Listed are 6 crystals of space group Cccm together with their density, volume per atom and lattice parameter c. The numbers come from calculations with PET-OMAD-S, run in UPET 0.3.1.

| crystal | density (g/cm³) | volume per atom (Å³) | c (Å) |
|---|---|---|---|
| YSc2AlN4 | 4.767 | 11.4 | 6.3946 |
| YSc2InN4 | 5.901 | 12.3 | 6.5301 |
| AgSe | 6.342 | 24.5 | 6.6290 |
| Sc2GeS4 | 3.457 | 20.0 | 7.2890 |
| Sc2GeTe4 | 5.693 | 28.0 | 8.1891 |
| CaGa2S4 | 3.417 | 21.4 | 10.0284 |

- By and large, the volume per atom and the lattice parameter c rise together here: where the volume per atom is larger, the lattice parameter c is usually larger too.
- A case that breaks the pattern is AgSe. Its volume per atom of 24.5 Å³ is larger than the 20.0 Å³ of Sc2GeS4, and yet its lattice parameter c, at 6.6290 Å, is smaller than the 7.2890 Å of Sc2GeS4.
- At 10.0284 Å, CaGa2S4 tops the table in lattice parameter c, while YSc2AlN4 sits at the bottom with 6.3946 Å.